This table gives calculated mean nearest-neighbour distance and minimum direct gap for 15 crystals that contain arsenic. All values come from LDA calculations that we run in VASP.

```
crystal              mean nearest-neighbour distance (Å)  minimum direct gap (eV)
K5AuAsP (P6_3mc)                                  2.8908                    0.586
In3AsP2 (P6_3mc)                                  2.5425                    0.232
Al6SbAs5 (P3m1)                                   2.4575                    0.761
Al4Sb2AsP (Ama2)                                  2.4454                    0.825
Al2GaAs3 (P3m1)                                   2.4374                    1.095
Al2GaAs3 (Imm2)                                   2.4370                    1.422
GaAlAs2 (Pmc2_1)                                  2.4318                    1.004
AlGaIn2As2P2 (Pmm2)                               2.4302                    0.752
Al7AsP6 (R3m)                                     2.3611                    2.146
Ga5AsP4 (R3m)                                     2.3432                    1.293
MoAsF (R3m)                                       2.2745                    1.386
B6Sb5As (P3m1)                                    2.1989                    0.849
Ba6Na2BiAsO12 (R-3)                               2.1925                    2.119
B2AsP (Pm)                                        1.9758                    1.206
Pb3AsPO8 (R3m)                                    1.8039                    3.188
```

The mean nearest-neighbour distance and the minimum direct gap mostly move in opposite directions: a larger mean nearest-neighbour distance usually comes with a smaller minimum direct gap. The trend breaks for Al2GaAs3 (Imm2) and B6Sb5As. Although the mean nearest-neighbour distance of Al2GaAs3 (Imm2) is larger (2.4370 Å, compared with 2.1989 Å for B6Sb5As), the minimum direct gap of Al2GaAs3 (Imm2) is larger (1.422 eV, compared with 0.849 eV). B6Sb5As and Ba6Na2BiAsO12 have nearly the same mean nearest-neighbour distance (2.1989 Å and 2.1925 Å), but their minimum direct gaps differ clearly (0.849 eV and 2.119 eV).